## Calculated lattice parameter a, formation energy and maximum zone-centre phonon frequency without LO shift of crystals with the zinc-blende structure

The table brings together 12 crystals with the zinc-blende structure and their lattice parameter a, formation energy and maximum zone-centre phonon frequency without LO shift, every figure the result of a calculation with AM05, run in SIESTA.

```
crystal,a (Å),formation energy (eV/atom),"max. phonon at Γ, no LO shift (cm⁻¹)"
AlN,4.38,-1.48,661.3
MgSe,6.00,-1.21,272.2
ZnSe,5.70,-0.59,207.7
CdSe,6.15,-0.57,172.4
GaAs,5.71,-0.35,268.3
HgSe,6.23,-0.30,137.2
HgS,5.94,-0.28,188.9
HgTe,6.61,-0.21,118.7
MnSe,5.86,-0.10,204.2
InN,5.03,-0.07,441.0
NiSe,5.30,-0.01,263.5
SiGe,5.58,0.02,411.3
```

As a loose trend, the maximum zone-centre phonon frequency without LO shift is lower in those crystals whose lattice parameter a is larger. One pair that breaks the pattern is MgSe and ZnSe. Although MgSe has a larger lattice parameter a (6.00 Å, compared with 5.70 Å for ZnSe), its maximum zone-centre phonon frequency without LO shift is higher (272.2 cm⁻¹, compared with 207.7 cm⁻¹). AlN has the highest maximum zone-centre phonon frequency without LO shift in the table, 661.3 cm⁻¹, and HgTe the lowest maximum zone-centre phonon frequency without LO shift, 118.7 cm⁻¹.